**Crystals of space group I4/mmm: Fermi velocity and density of states near the Fermi level**

This table contains calculated values of the Fermi velocity and density of states near the Fermi level for 8 crystals of space group I4/mmm. The calculations were made with LDA in Quantum ESPRESSO. Structures relaxed beforehand with PBE were used. Values of the mean atomic mass derive from the formula rather than from the calculations.

| crystal | mean Fermi velocity (×10⁵ m/s) | DOS within 0.2 eV of the Fermi level (states/eV per atom) | mean atomic mass (u) |
|---|---|---|---|
| Cu2Pt | 7.6 | 0.4 | 107.39 |
| Ag2Pt | 7.8 | 0.4 | 136.94 |
| Au2Pt | 7.5 | 0.5 | 196.34 |
| Hf2Cd | 3.3 | 0.7 | 156.46 |
| FeCo2 | 3.7 | 0.8 | 57.90 |
| Fe2Ni | 3.5 | 0.8 | 56.79 |
| Co2Cu | 3.3 | 1.0 | 60.47 |
| Mn2Ni | 2.3 | 1.7 | 56.19 |

Averaged over the 3 crystals that contain platinum, the density of states near the Fermi level is 0.4 states/eV per atom. Over the other crystals it is 1.0 states/eV per atom. The Fermi velocity mostly decreases as the density of states near the Fermi level increases. An exception is FeCo2: its density of states near the Fermi level is higher than that of Hf2Cd (0.8 states/eV per atom against 0.7 states/eV per atom), yet its Fermi velocity is higher (3.7 ×10⁵ m/s against 3.3 ×10⁵ m/s).